I've put the distance to the site's neighbours, change in volume per atom and density of states near the Fermi level of 11 point defects in crystals that contain titanium into the table below. The figures come from r2SCAN calculations run in the unnamed code.

| crystal | crystal structure | defect | mean distance to neighbours (Å) | change in volume (%) | DOS within 0.4 eV of the Fermi level (states/eV per atom) |
|---|---|---|---|---|---|
| Ti2Rh | I4/mmm | V-doped, cell of 27 atoms | 2.867 | -0.80 | 0.552 |
| Ba3TiTa2O9 | P-3m1 | S-doped, cell of 45 atoms | 2.338 | 2.60 | 0.257 |
| TiAl4Mo | Amm2 | Si-doped, cell of 36 atoms | 2.789 | -0.39 | 0.552 |
| Ti3WC4 | R-3m | Ta-doped, cell of 32 atoms | 2.183 | 0.63 | 0.280 |
| TiPt3 | Cu3Au type | Al-doped, cell of 32 atoms | 2.762 | -0.08 | 0.843 |
| LiTi2O4 | Imm2 | H-doped, cell of 35 atoms | 2.078 | 0.19 | 0.238 |
| Ti2SiGe | C2/m | 25% In | 2.867 | 3.21 | 0.591 |
| Ti2AlN | P6_3/mmc | 2.78% Pb | 2.661 | 1.29 | 0.419 |
| Hf3Ti3C2N4 | Cm | Sn-doped, cell of 36 atoms | 2.225 | 1.61 | 0.289 |
| ZrTiSi4 | Amm2 | Ge-doped, cell of 30 atoms | 2.776 | 0.55 | 0.265 |
| Ti5C2N3 | C2/m | 16.7% B | 2.169 | 1.76 | 0.289 |

The density of states near the Fermi level is highest for Al-doped TiPt3, at 0.843 states/eV per atom, and lowest for H-doped LiTi2O4, at 0.238 states/eV per atom. There is a general tendency for the density of states near the Fermi level to be higher where the distance to the site's neighbours is larger.

The trend breaks down for S-doped Ba3TiTa2O9 and Ti5C2N3 with 16.7% B. Although S-doped Ba3TiTa2O9 has the larger distance to the site's neighbours of the two (2.338 Å and 2.169 Å), its density of states near the Fermi level is lower than that of Ti5C2N3 with 16.7% B (0.257 states/eV per atom and 0.289 states/eV per atom). V-doped Ti2Rh is another exception: its distance to the site's neighbours is larger than that of Al-doped TiPt3 (2.867 Å against 2.762 Å), yet its density of states near the Fermi level is lower (0.552 states/eV per atom against 0.843 states/eV per atom).